Crystals of space group Cmm2 that contain oxygen, transverse speed of sound, band gap and shear modulus

For 8 crystals of space group Cmm2 that contain oxygen I calculated the transverse speed of sound, band gap and shear modulus with PBEsol, using the unnamed plane-wave code. The results are in the table below.

```
crystal      transverse speed of sound (km/s)  band gap (eV)  shear modulus (GPa)
Mg2Bi3SbO12                             3.062            0.0                   69
Mg2BiSb3O12                             3.660            0.5                   86
Mg2TaSb3O12                             3.851            1.9                   95
Nb2VWO8                                 3.990            0.0                  109
Hf2SiGeO8                               4.005            2.7                  124
HfSiGeSnO8                              4.144            2.1                  120
Mg2Sb3AsO12                             4.178            1.0                  101
SiGeSn2O8                               4.319            1.5                  117
```

Where the shear modulus is higher, the band gap is usually larger too. One case against the trend: for Nb2VWO8 the shear modulus is 109 GPa and the band gap is 0.0 eV, for Mg2TaSb3O12 the shear modulus is 95 GPa and the band gap is 1.9 eV. The higher shear modulus here comes with the smaller band gap. The 3 crystals that contain germanium have a mean band gap of 2.1 eV. The others average 0.7 eV.